For this report, the band gap, ionisation energy and electron affinity of 8 films with (010) faces were calculated with SCAN using VASP, and the results are collected in the following table. The geometries were not relaxed as part of these calculations, but had been relaxed beforehand with r2SCAN.

| crystal | crystal structure | film | band gap (eV) | ionisation energy (eV) | electron affinity (eV) |
|---|---|---|---|---|---|
| Ga2InAs3(010) | Imm2 | 6.2 Å | 0.3 | 5.17 | 4.858 |
| Ge2SnN4(010) | P2_1/m | 8.0 Å | 0.4 | 6.00 | 5.579 |
| In3SbAsP(010) | Cm | 6.5 Å | 0.6 | 5.05 | 4.444 |
| AlGa2As2P(010) | Cm | 7.9 Å | 1.4 | 5.46 | 4.063 |
| InAgS2(010) | Pna2_1 | 12.3 Å | 1.4 | 6.05 | 4.652 |
| Al2Se3(010) | Cc | 10.0 Å | 2.3 | 6.20 | 3.948 |
| V2CdO6(010) | C2/m | 3.6 Å | 2.9 | 7.63 | 4.760 |
| CaH2(010) | Pnma | 5.3 Å | 3.9 | 4.76 | 0.886 |

- The band gap ranges from 0.3 eV for Ga2InAs3(010), which has the smallest band gap, up to 3.9 eV for CaH2(010), which has the largest band gap.
- There is a tendency in the table for a larger electron affinity to go together with a smaller band gap, even if not every crystal fits it.
- An example that breaks the trend is V2CdO6(010), whose electron affinity of 4.760 eV is larger than the 4.063 eV of AlGa2As2P(010), but whose band gap of 2.9 eV is larger than the 1.4 eV of AlGa2As2P(010).